## Crystals that contain oxygen: maximum atomic spin moment, degree of spin polarisation near the Fermi level and density of states near the Fermi level

Calculations with AM05 in VASP supplied the maximum atomic spin moment, degree of spin polarisation near the Fermi level and density of states near the Fermi level for the 21 crystals that contain oxygen listed here. The geometries were not optimised in these calculations but taken from an earlier relaxation with PBE. The column for mean atomic mass stands apart from the others, since it is obtained from the formula alone.

| crystal | structure | max. spin moment of an atom (μB) | degree of spin polarisation (%) | mean atomic mass (u) | DOS within 0.2 eV of the Fermi level (states/eV per atom) |
|---|---|---|---|---|---|
| Cr2AuRuO4 | C2/m | 2.76 | 14 | 58.25 | 0.8 |
| ZnCuO2 | Pmc2_1 | 0.54 | 65 | 40.23 | 0.8 |
| MnFeO2 | I4_1/amd | 4.21 | 46 | 35.70 | 0.7 |
| CaCoSO | Cmcm | 2.02 | 37 | 36.77 | 0.7 |
| CaFeSO | Cmcm | 3.30 | 82 | 36.00 | 0.7 |
| TiRuO4 | Cmmm | 0.80 | 36 | 35.49 | 0.6 |
| TiTaO4 | Cmmm | 0.49 | 49 | 48.80 | 0.5 |
| SrRuO3 | Imma | 1.27 | 28 | 47.34 | 0.5 |
| Cr2FeAuO4 | C2/m | 3.05 | 97 | 52.60 | 0.5 |
| SrHfTi2O6 | R32 | 0.60 | 40 | 45.78 | 0.4 |
| Mn2CoSnO6 | R3 | 4.02 | 99 | 38.35 | 0.4 |
| K2IrMoO6 | P4/mmm | 0.42 | 12 | 46.24 | 0.4 |
| HfRuPb2O6 | P4/mmm | 1.08 | 9 | 79.00 | 0.4 |
| LaMnTlMoO6 | F-43m | 3.60 | 4 | 59.02 | 0.4 |
| MnCrO2 | I4_1/amd | 4.15 | 4 | 34.73 | 0.3 |
| KTi2TaO6 | P4mm | 1.10 | 72 | 41.18 | 0.3 |
| La2TiFeO6 | P4/mmm | 3.14 | 67 | 47.75 | 0.3 |
| SrCaNbFeO6 | F-43m | 3.79 | 8 | 37.24 | 0.2 |
| CaNbFePbO6 | F-43m | 3.89 | 6 | 49.20 | 0.2 |
| MnBiSO2 | P4mm | 3.59 | 100 | 65.60 | 0.2 |
| MnZnO2 | I4_1/amd | 4.43 | 59 | 38.08 | 0.1 |

The density of states near the Fermi level does not appear to follow the degree of spin polarisation near the Fermi level in any recognisable way here.